For 10 crystals of three elements, the table lists minimum direct gaps as calculated at the LDA level in Elk. The geometries come from a prior relaxation with r2SCAN+D3(BJ). The mean atomic mass column comes from the formula alone, not from the calculations.

| crystal | mean atomic mass (u) | minimum direct gap (eV) |
|---|---|---|
| WTeSe (P6_3mc) | 130 | 1.28 |
| WTeS (R3m) | 114 | 1.50 |
| WTeS (P6_3mc) | 114 | 1.49 |
| ZrPbBr6 (P312) | 97 | 2.57 |
| W4Se3S5 (Pm) | 94 | 1.31 |
| MoSeS (R3m) | 69 | 1.58 |
| Al2TeSe (P3m1) | 65 | 1.18 |
| Zr3Se2S4 (P-1) | 62 | 1.08 |
| ZrTiS4 (P-3m1) | 45 | 0.29 |
| AlPS4 (I222) | 31 | 2.48 |

In this set, knowing the mean atomic mass of a crystal tells little about its minimum direct gap.